**Table of minimum optical phonon frequency and elastic constant C13 for crystals of space group P6/mmm**

The following entries cover 9 crystals of space group P6/mmm. Their minimum optical phonon frequency and elastic constant C13 are calculated values, obtained with PET-OMAD-S in UPET. The mean atomic mass requires no calculation beyond the formula itself.

```
crystal,min. optical phonon at Γ (cm⁻¹),mean atomic mass (u),C13 (GPa)
LuB2,236.2,65.53,122.9
YSi2,174.0,48.36,44.6
CaCu5,90.3,59.63,71.6
KYCu10,78.8,63.62,72.0
NaZn2,65.5,51.25,24.1
BaSrGa10,38.9,76.85,39.6
YH2Cl,27.5,31.59,6.8
InAg,16.0,111.34,41.5
LaH2Cl,-48.6,44.09,9.4
```

As a rule, though not without exceptions, the crystals whose minimum optical phonon frequency is higher also have the higher elastic constant C13. One exception is YSi2: its minimum optical phonon frequency of 174.0 cm⁻¹ is higher than the 78.8 cm⁻¹ of KYCu10, but its elastic constant C13, 44.6 GPa, is lower than that of KYCu10, 72.0 GPa. The phonon frequencies are tabulated with imaginary values shown as negative. A structure with a negative entry is not stable in this form.